## Calculated longitudinal speed of sound, Poisson's ratio and volume per atom for crystals that contain gallium

The longitudinal speed of sound, Poisson's ratio and volume per atom in the following table were computed in GPAW with PBEsol, for 12 crystals that contain gallium.

| crystal | longitudinal speed of sound (km/s) | Poisson's ratio | volume per atom (Å³) |
|---|---|---|---|
| LiGaSi (half-Heusler) | 6.011 | 0.215 | 17.0 |
| Ga5SbAs4 (Imm2) | 4.707 | 0.253 | 24.1 |
| ZnAlGaSe4 (I-4) | 4.002 | 0.249 | 23.6 |
| AlGa3SbAs3 (Cm) | 4.838 | 0.259 | 24.3 |
| Ga3SbAs2 (I-4m2) | 4.480 | 0.255 | 24.8 |
| GaIn4Sb5 (Imm2) | 3.631 | 0.288 | 33.1 |
| GaAlAs2 (P3m1) | 5.277 | 0.268 | 23.0 |
| GaAlP2 (P-4m2) | 6.857 | 0.268 | 20.6 |
| GaAuTe2 (I-42d) | 3.371 | 0.336 | 29.5 |
| AlGa2As3 (P3m1) | 5.175 | 0.260 | 23.0 |
| AlGaTl2Se4 (I-42m) | 2.883 | 0.284 | 25.2 |
| Li4Ga4SiGe3 (P-43m) | 5.019 | 0.218 | 17.5 |

Looking down the columns, the crystals with the higher Poisson's ratio usually also have the larger volume per atom. Compare GaAlP2 and Ga5SbAs4: the Poisson's ratio is higher for GaAlP2 (0.268, against 0.253), but the volume per atom is smaller (20.6 Å³, against 24.1 Å³). Of all the crystals here, GaAuTe2 has the highest Poisson's ratio (0.336), while LiGaSi has the lowest (0.215). Whether every one of these crystals can be made is not something these calculations can tell us, and a few exist only on paper.